Calculations with rigid-ion Morse in LAMMPS provide the volume per atom, Poisson's ratio and Young's modulus of the 16 crystals that contain tin gathered in the table below. Of the quantities in the table, only the mean atomic mass is not a calculated result, being given by the formula of each crystal.

| crystal | structure | mean atomic mass (u) | volume per atom (Å³) | Poisson's ratio | Young's modulus (GPa) |
|---|---|---|---|---|---|
| ZrSnO4 | P2_1/c | 45.66 | 11.37 | 0.271 | 350 |
| Zr2SiSnO8 | Cmm2 | 38.10 | 11.41 | 0.288 | 324 |
| GeSn3O8 | C2/m | 46.40 | 11.28 | 0.267 | 319 |
| Ti2Sn3O10 | Cmmm | 40.79 | 11.35 | 0.264 | 311 |
| Zr2TiSnO8 | Pmma | 39.75 | 12.06 | 0.295 | 299 |
| SiGe2SnO8 | P2 | 35.00 | 9.82 | 0.283 | 264 |
| SnO2 | Pbca | 50.24 | 12.43 | 0.285 | 245 |
| Zn2GeSnO6 | C2/m | 41.81 | 11.49 | 0.283 | 203 |
| Mg2SnO4 | Pbam | 33.05 | 11.17 | 0.278 | 193 |
| SnO2 | I4_1/amd | 50.24 | 13.23 | 0.324 | 178 |
| TiCo2SnO6 | R3 | 38.04 | 11.04 | 0.305 | 173 |
| Mg2SiSnO6 | Cc | 29.14 | 11.01 | 0.292 | 158 |
| MgZn3Sn2O8 | R-3m | 41.85 | 11.33 | 0.355 | 135 |
| SnSiO4 | P6_3mc | 35.13 | 22.53 | 0.388 | 65 |
| Li8SnO6 | P6_3cm | 18.01 | 10.10 | 0.403 | 60 |
| Ti2GeSnO8 | P3 | 34.59 | 23.42 | 0.364 | 43 |

The highest Poisson's ratio in the table belongs to Li8SnO6 and the lowest to Ti2Sn3O10, the two values being 0.403 and 0.264. The Young's modulus and the Poisson's ratio tend to run in opposite directions: where the Young's modulus is higher, the Poisson's ratio is mostly lower.

Compare Zr2SiSnO8 and Mg2SnO4. Although the Young's modulus of Zr2SiSnO8 is higher (324 GPa against 193 GPa), its Poisson's ratio (0.288) is higher than the 0.278 of Mg2SnO4. The comparison of Zr2TiSnO8 with Zn2GeSnO6 also runs against the trend. With a Young's modulus of 299 GPa, Zr2TiSnO8 exceeds the 203 GPa of Zn2GeSnO6 and thus has the higher Young's modulus, but its Poisson's ratio (0.295) is higher than the value of 0.283 obtained for Zn2GeSnO6.